**Films that contain cobalt: net spin moment per atom and density of states near the Fermi level**

This table gives calculated values of the net spin moment per atom and density of states near the Fermi level for 8 films that contain cobalt. The calculations were carried out with r2SCAN+rVV10 in VASP 6.6.1. Structural relaxation was done separately, with PBE, before the properties were calculated.

| crystal | crystal structure | film | net moment per atom (μB) | DOS within 0.2 eV of the Fermi level (states/eV per atom) |
|---|---|---|---|---|
| Co3Ir(0001) | P6_3/mmc | 8.2 Å | 1.7 | 0.557 |
| CoPd(10-10) | R-3m | 3.9 Å | 1.2 | 0.700 |
| CoPd3(111) | Cu3Au type | 4.5 Å | 0.8 | 1.142 |
| Fe4Co(001) | I4/mmm | 7.1 Å | 2.7 | 1.072 |
| Fe3Co(110) | Fm-3m | 8.0 Å | 2.5 | 0.602 |
| Fe3Co2Ni(010) | Cmmm | 11.7 Å | 2.2 | 0.765 |
| FeCoB2(010) | Amm2 | 4.3 Å | 0.8 | 0.657 |
| HfCoSi(110) | half-Heusler | 6.1 Å | 0.1 | 0.713 |

In this set, Fe4Co(001) stands at the top in net spin moment per atom, with 2.7 μB, and HfCoSi(110) at the bottom, with 0.1 μB. In this table, the density of states near the Fermi level and the net spin moment per atom show no clear relation to each other. The crystals CoPd(10-10) and HfCoSi(110) have nearly the same density of states near the Fermi level (0.700 states/eV per atom and 0.713 states/eV per atom), but clearly different values of net spin moment per atom (1.2 μB and 0.1 μB).